Crystals that contain cobalt: formation energy, elastic constant C12 and minimum optical phonon frequency

This table collects calculated formation energy, elastic constant C12 and minimum optical phonon frequency for 8 crystals that contain cobalt, obtained with PET-OMat-S as implemented in UPET.

```
crystal	formation energy (eV/atom)	C12 (GPa)	min. optical phonon at Γ (cm⁻¹)
TiCo6Si3Ge3 (P6mm)	-0.410	95	-90
FeCo2Au4 (R-3m)	0.248	135	28
Fe5Co3Pd2 (P4/mmm)	-0.041	114	65
Al6CoIr3 (P3m1)	-0.696	112	69
Co6NiPt (P-6m2)	-0.039	99	102
AlCoNi (P3m1)	-0.150	108	127
CoNi2Sn (Heusler)	0.012	162	133
CdCo2Ge (Heusler)	0.179	130	154
```

In general, a higher elastic constant C12 goes with a higher formation energy in this table, though not in every case. This does not hold for Al6CoIr3 and Co6NiPt. The elastic constant C12 of Al6CoIr3 is higher (112 GPa against 99 GPa), while its formation energy is lower (−0.696 eV/atom against −0.039 eV/atom). Where a frequency below is negative, it denotes an imaginary mode, which indicates that the structure is unstable as given.